Calculated work function and mean nearest-neighbour distance for single layers

For 13 single layers, we calculated the work function and mean nearest-neighbour distance with PBEsol in SIESTA 5.4.2, and the results are collected below.

| crystal | work function (eV) | mean nearest-neighbour distance (Å) |
|---|---|---|
| AgF2 | 7.3 | 2.10 |
| CaCuCl4 | 6.9 | 2.47 |
| TaWS4 | 6.0 | 2.42 |
| HfSnSe2S2 | 5.9 | 2.59 |
| Nb4Se3S5 | 5.8 | 2.50 |
| Nb4Se5S3 | 5.7 | 2.52 |
| Nb2Se3S | 5.7 | 2.53 |
| TaWSe4 | 5.5 | 2.57 |
| TaBiTe2Se2 | 5.1 | 2.69 |
| TaWTe4 | 5.0 | 2.76 |
| FeS | 4.9 | 2.16 |
| TiTe2 | 4.9 | 2.77 |
| ZrGeBi2Br2 | 4.3 | 2.83 |

The work function ranges from 4.3 eV for ZrGeBi2Br2 up to 7.3 eV for AgF2. Broadly speaking, crystals whose work function is larger mostly have a smaller mean nearest-neighbour distance.

This does not hold for HfSnSe2S2 and FeS. The work function of HfSnSe2S2 is larger (5.9 eV against 4.9 eV), but its mean nearest-neighbour distance of 2.59 Å is larger than the 2.16 Å of FeS. Averaged over the 3 entries that contain tellurium, the work function comes to 5.0 eV, against 5.8 eV for the remaining crystals.